## Crystals of space group Pbcn: calculated volume per atom and formation energy

I calculated volume per atom and formation energy for 9 crystals of space group Pbcn with MACE-MPA-0, using MACE. The results are collected in the table below.

| crystal | volume per atom (Å³) | formation energy (eV/atom) |
|---|---|---|
| HfO2 | 12.437 | -3.716 |
| TiO2 | 10.571 | -3.174 |
| TiSe2 | 22.363 | -0.974 |
| YTaO4 | 13.086 | -3.263 |
| Y2O3 | 14.453 | -3.641 |
| TiS2 | 19.467 | -1.159 |
| La2O3 | 17.323 | -3.556 |
| TaAlO4 | 10.332 | -3.097 |
| SiO2 | 7.936 | -2.716 |

Comparing the formation energy with the volume per atom, I find no consistent pattern. I find the largest volume per atom for TiSe2 (22.363 Å³) and the smallest for SiO2 (7.936 Å³).

For the series TiO2 10.571 Å³, TiS2 19.467 Å³, TiSe2 22.363 Å³, in which one element moves down its group, I find that the volume per atom increases steadily. Among the entries, 3 crystals contain titanium. Their mean volume per atom comes to 17.467 Å³, while the remaining crystals give 12.595 Å³.